Crystals with the rock-salt structure: density, density of states near the Fermi level and mean nearest-neighbour distance

The density, density of states near the Fermi level and mean nearest-neighbour distance of 14 crystals with the rock-salt structure were calculated with VASP at the HSE06 level and are collected in the table. The mean atomic mass column is derived from the formula and is not a result of the runs.

```
crystal  density (g/cm³)  mean atomic mass (u)  DOS within 0.2 eV of the Fermi level (states/eV per atom)  mean nearest-neighbour distance (Å)
ScP                  3.4                 37.97                                                       0.08                                2.655
GaP                  5.0                 50.35                                                       0.43                                2.555
YP                   4.4                 59.94                                                       0.05                                2.831
YS                   4.8                 60.48                                                       0.38                                2.749
ScSe                 5.1                 61.96                                                       0.47                                2.719
AlTe                 5.2                 77.29                                                       0.39                                2.905
YAs                  5.6                 81.91                                                       0.06                                2.904
YSe                  5.9                 83.94                                                       0.42                                2.866
ZnTe                 6.8                 96.49                                                       0.38                                2.868
YSb                  5.9                105.33                                                       0.09                                3.094
YTe                  6.2                108.25                                                       0.48                                3.065
SnSb                 7.0                120.23                                                       0.35                                3.056
InTe                 6.7                121.21                                                       0.43                                3.103
BiTe                 8.4                168.29                                                       0.72                                3.211
```

- The largest mean nearest-neighbour distance belongs to BiTe (3.211 Å), the smallest mean nearest-neighbour distance to GaP (2.555 Å).
- Crystals with a higher mean atomic mass tend to have a larger mean nearest-neighbour distance as well.
- Not every pair fits. ScSe has a mean atomic mass of 61.96 u and YP one of 59.94 u, yet the mean nearest-neighbour distance of ScSe (2.719 Å) is smaller than that of YP (2.831 Å).
- In YP 2.831 Å, YAs 2.904 Å, YSb 3.094 Å, where one element moves down its group, the mean nearest-neighbour distance goes up at every step.